Calculations with WC in Quantum ESPRESSO give the band gaps listed below for 11 crystals of space group R3m. The crystal structures had been relaxed with PBEsol before these calculations. The mean atomic mass is given by the formula of each crystal and does not come from the calculations.

| crystal | mean atomic mass (u) | band gap (eV) |
|---|---|---|
| NaPCO | 20.49 | 2.52 |
| Si3Ge | 39.22 | 0.41 |
| SnPb3Se4 | 132.02 | 0.00 |
| LiMg2Mn3O8 | 24.88 | 0.00 |
| FeCuTeSe | 81.49 | 0.00 |
| HfSiC2 | 57.65 | 1.19 |
| TiSiC2 | 24.99 | 1.22 |
| AlGa4Sb3As2 | 82.10 | 0.00 |
| BaHfO2 | 86.95 | 0.00 |
| ZrSiC2 | 35.83 | 0.94 |
| MgZnO2 | 30.42 | 1.38 |

The series TiSiC2 1.22 eV, ZrSiC2 0.94 eV, HfSiC2 1.19 eV exchanges one element for the next member of its group, but the band gap does not change monotonically along it. The table shows a tendency for the mean atomic mass to be lower in crystals whose band gap is larger. An exception is found in HfSiC2 and LiMg2Mn3O8: although the band gap of HfSiC2 is larger (1.19 eV against 0.00 eV), its mean atomic mass is higher than that of LiMg2Mn3O8 (57.65 u against 24.88 u). Averaged over the 4 crystals that contain carbon, the band gap is 1.47 eV. For the remaining crystals the mean is 0.26 eV.